## Table of mean nearest-neighbour distance and surface energy for films with (10-10) faces

The table below lists the mean nearest-neighbour distance and surface energy of 13 films with (10-10) faces, calculated with EAM in LAMMPS.

| crystal | crystal structure | film | mean nearest-neighbour distance (Å) | surface energy (J/m²) |
|---|---|---|---|---|
| CoAg(10-10) | R-3m | 4.6 Å | 2.52 | 1.3 |
| Co(10-10) | hcp | 10.8 Å | 2.47 | 2.4 |
| CoPt(10-10) | R-3m | 5.4 Å | 2.53 | 2.6 |
| TaAl(10-10) | R-3m | 6.8 Å | 2.78 | 1.4 |
| Al2Cu(10-10) | P-3m1 | 7.4 Å | 2.63 | 1.3 |
| NiPt(10-10) | R-3m | 4.6 Å | 2.47 | 2.5 |
| Ti(10-10) | hcp | 7.6 Å | 2.88 | 1.4 |
| Ni(10-10) | hcp | 8.5 Å | 2.46 | 1.8 |
| Al3Cu(10-10) | P-3m1 | 9.7 Å | 2.56 | 0.9 |
| TaW2(10-10) | P-3m1 | 15.8 Å | 2.73 | 2.8 |
| Pd(10-10) | P6_3/mmc | 4.7 Å | 2.62 | 1.2 |
| W2Mo(10-10) | P-3m1 | 7.7 Å | 2.67 | 3.0 |
| Ru(10-10) | hcp | 4.6 Å | 2.65 | 2.9 |

Sorting by the mean nearest-neighbour distance does not put the surface energy in any recognisable order here. At the top of the range in surface energy sits W2Mo(10-10) with 3.0 J/m², and at the bottom Al3Cu(10-10) with 0.9 J/m². With 2.52 Å and 2.53 Å, CoAg(10-10) and CoPt(10-10) are nearly equal in mean nearest-neighbour distance, yet the surface energy is 1.3 J/m² for CoAg(10-10) and 2.6 J/m² for CoPt(10-10). For the 3 entries that contain aluminium, the surface energy averages 1.2 J/m². The remaining entries average 2.2 J/m².